We compute the mean nearest-neighbour distance and work function of 8 films with (110) faces with PBE, using the unnamed code, and collect the results in the table below.

| crystal | crystal structure | film | mean nearest-neighbour distance (Å) | work function (eV) |
|---|---|---|---|---|
| Ag5Se3Br2(110) | – | 10 Å, Br at the surface | 2.56 | 5.8 |
| In3As2N(110) | – | 13 Å, N at the surface | 2.43 | 4.6 |
| WSiGe(110) | – | 14 Å, Ge at the surface | 2.58 | 4.3 |
| TiAlCu2(110) | P4mm | 8.3 Å | 2.51 | 4.3 |
| NbN(110) | zinc blende | 11.8 Å | 2.02 | 4.3 |
| NbRuSb(110) | half-Heusler | 10.9 Å | 2.59 | 4.1 |
| Hf2CuPt(110) | P4/mmm | 9.4 Å | 2.74 | 4.0 |
| HfTiSi2Ge2(110) | F222 | 8.7 Å | 2.59 | 4.0 |

The work function and the mean nearest-neighbour distance run in opposite directions: where the work function is larger, the mean nearest-neighbour distance is usually smaller. Compared with NbN(110), Ag5Se3Br2(110) has a larger work function (5.8 eV against 4.3 eV), yet a larger mean nearest-neighbour distance (2.56 Å against 2.02 Å), contrary to the trend.